# On the band gap and volume per atom of crystals of space group Pm-3m

Calculations with PBE in Quantum ESPRESSO 7.5 yield the band gap and volume per atom of 13 crystals of space group Pm-3m, which the table collects.

| crystal | band gap (eV) | volume per atom (Å³) |
|---|---|---|
| NaLi3Cl4 | 5.74 | 18.9 |
| Ba3PbS4 | 1.78 | 31.7 |
| Ba3GeS4 | 1.24 | 30.6 |
| Ba3SnS4 | 1.06 | 31.4 |
| Sr3PN | 0.55 | 26.1 |
| Ba7CaSn8O24 | 0.54 | 14.5 |
| Ca3SbAs | 0.39 | 33.1 |
| CaB6 | 0.00 | 10.2 |
| LaPd3B | 0.00 | 17.2 |
| Fe4N | 0.00 | 10.9 |
| ZrRu3C | 0.00 | 13.7 |
| MgNi3C | 0.00 | 11.1 |
| Mn3GaN | 0.00 | 10.8 |

- A larger volume per atom is, for the most part, accompanied by a larger band gap.
- Compare Ca3SbAs and NaLi3Cl4: the first has the larger volume per atom, 33.1 Å³ against 18.9 Å³, but its band gap is smaller, 0.39 eV against 5.74 eV.
- The series Ba3GeS4 1.24 eV, Ba3SnS4 1.06 eV, Ba3PbS4 1.78 eV replaces one element by the next one down its group, yet the band gap rises at some steps and falls at others.

As a rule, PBE underestimates band gaps relative to measurement.